**Calculated Debye temperature, Young's modulus and mean nearest-neighbour distance for crystals of three elements**

For 6 crystals of three elements, the Debye temperature, Young's modulus and mean nearest-neighbour distance were calculated at the r2SCAN+D3(BJ) level using VASP. The results are collected in the following table.

| crystal | structure | elastic Debye temperature (K) | Young's modulus (GPa) | mean nearest-neighbour distance (Å) |
|---|---|---|---|---|
| InBN2 | P-4m2 | 654.8 | 296 | 1.7793 |
| Al4PN3 | P-43m | 805.5 | 242 | 1.9831 |
| HgCdSe2 | P-4m2 | 157.4 | 39 | 2.6502 |
| CaSnO3 | cubic perovskite | 599.3 | 244 | 2.1707 |
| In3As2P | Imm2 | 265.5 | 80 | 2.5764 |
| BaSnO3 | cubic perovskite | 526.3 | 264 | 2.2352 |

Reading down the mean nearest-neighbour distance column, the largest value is that of HgCdSe2, 2.6502 Å, and the smallest value is that of InBN2, 1.7793 Å. The Debye temperature and the mean nearest-neighbour distance tend to run in opposite directions: where the Debye temperature is higher, the mean nearest-neighbour distance is usually smaller. Compare Al4PN3 and InBN2: the Debye temperature is 805.5 K for Al4PN3 and 654.8 K for InBN2, so Al4PN3 has the higher Debye temperature. Its mean nearest-neighbour distance, however, is larger: 1.9831 Å against 1.7793 Å.